Band gaps computed for crystals of three elements

Table 1 gives calculated values of band gaps for 8 crystals of three elements. The calculations used r2SCAN+rVV10 and were run in VASP 6.6.1. All calculations start from structures that had been relaxed with HSE06. Mean atomic masses are fixed by the composition. They do not depend on the calculations.

| crystal | structure | mean atomic mass (u) | band gap (eV) |
|---|---|---|---|
| CaHF | half-Heusler | 20.03 | 5.1 |
| SrPbO2 | P-3m1 | 81.70 | 1.2 |
| Ca4H3F5 | P-43m | 21.53 | 5.3 |
| La2NiO4 | I4/mmm | 57.22 | 1.1 |
| RhSbS | P2_13 | 85.58 | 1.1 |
| CdSiAs2 | I-42d | 72.58 | 1.1 |
| La2NiS4 | I4/mmm | 66.39 | 0.5 |
| NaNbO3 | cubic perovskite | 32.78 | 2.1 |

The band gap ranges from 0.5 eV for La2NiS4 to 5.3 eV for Ca4H3F5. In most cases, a larger band gap goes with a lower mean atomic mass. The trend does not hold for SrPbO2 relative to La2NiO4. The band gap is larger for SrPbO2 (1.2 eV) than for La2NiO4 (1.1 eV). The mean atomic mass of SrPbO2 (81.70 u) is nonetheless higher than that of La2NiO4 (57.22 u). A further exception is RhSbS, which has a larger band gap than La2NiS4 (1.1 eV against 0.5 eV). Its mean atomic mass, however, is higher, at 85.58 u against 66.39 u.